Tellurium vacancies in crystals that contain tellurium and their computed outward shift of the neighbours, density of states near the Fermi level and defect formation energy

The outward shift of the neighbours, density of states near the Fermi level and defect formation energy shown in the table for 9 tellurium vacancies in crystals that contain tellurium are not measured but computed, using rev-vdW-DF2 as implemented in VASP.

```
crystal,crystal structure,defect,mean outward shift of neighbours (Å),DOS within 0.4 eV of the Fermi level (states/eV per atom),defect formation energy (eV)
Nb2W2Te3Se5,P3m1,"Te vacancy (site 3 of 3), cell of 35 atoms",-0.09,0.458,2.785
NiPtTe2,R3m,"Te vacancy (next to 3 Ni), +1.5% biaxial strain in the (0001) plane, cell of 27 atoms",-0.02,0.544,1.954
PtMoTe4,P-6m2,"Te vacancy (next to 3 Mo), cell of 23 atoms",0.00,0.593,3.207
GaGe2SbTe5,P3m1,"Te vacancy (next to 6 Ge), cell of 35 atoms",0.02,0.337,1.393
Sc2GaAuTe5,P3m1,"Te vacancy (site 3 of 5), cell of 35 atoms",0.03,0.343,1.606
NbWTe4,P-6m2,"Te vacancy (next to 3 Nb), cell of 23 atoms",0.25,0.276,2.081
HfTe2,CdI2 type,"Te vacancy, cell of 26 atoms",0.31,0.422,1.679
TiWMo2Te8,P3m1,"Te vacancy (site 8 of 8), cell of 35 atoms",0.48,0.409,2.510
CdSnTeSe,R3m,"Te vacancy, cell of 27 atoms",0.69,0.255,1.314
```

If we order the crystals by density of states near the Fermi level, we see that those with a higher density of states near the Fermi level mostly have a smaller outward shift of the neighbours, though not in every case. The Te vacancy in HfTe2 and the Te vacancy in GaGe2SbTe5 run against this tendency. The Te vacancy in HfTe2 has the higher density of states near the Fermi level (0.422 states/eV per atom against 0.337 states/eV per atom), while its outward shift of the neighbours of 0.31 Å is larger than the 0.02 Å of the Te vacancy in GaGe2SbTe5. Another case runs against the tendency too. The density of states near the Fermi level of the Te vacancy in PtMoTe4 is higher than that of the Te vacancy in Nb2W2Te3Se5, 0.593 states/eV per atom as against 0.458 states/eV per atom, but the Te vacancy in PtMoTe4 shows a larger outward shift of the neighbours, 0.00 Å as opposed to -0.09 Å. The two ends of the table in outward shift of the neighbours are the Te vacancy in CdSnTeSe, with 0.69 Å, and the Te vacancy in Nb2W2Te3Se5, with -0.09 Å, the former having the largest outward shift of the neighbours and the latter the smallest outward shift of the neighbours. The defects considered here are neutral, and their energies refer to atoms exchanged with the pure elements.